**Calculated band gap and volume per atom for crystals with the rock-salt structure that contain tellurium**

None of the values in this table are measured. The band gap and volume per atom of these 7 crystals with the rock-salt structure that contain tellurium come from r2SCAN+D3(BJ) calculations carried out in GPAW.

| crystal | band gap (eV) | volume per atom (Å³) |
|---|---|---|
| CaTe | 1.9 | 31.9 |
| BeTe | 0.0 | 18.8 |
| BaTe | 1.9 | 43.5 |
| SrTe | 2.1 | 37.0 |
| CuTe | 0.0 | 19.9 |
| HgTe | 0.0 | 27.8 |
| InTe | 0.0 | 29.4 |

You will see that volume per atom and band gap tend to rise together: where the volume per atom is larger, the band gap is mostly larger as well. A counterexample is BaTe, which has a larger volume per atom than SrTe (43.5 Å³ against 37.0 Å³) and still a band gap that is smaller (1.9 eV against 2.1 eV). Going down a group changes one element at a time in CaTe 31.9 Å³, SrTe 37.0 Å³, BaTe 43.5 Å³, and the volume per atom increases at every step. The largest volume per atom in the table belongs to BaTe, at 43.5 Å³, and the smallest to BeTe, at 18.8 Å³.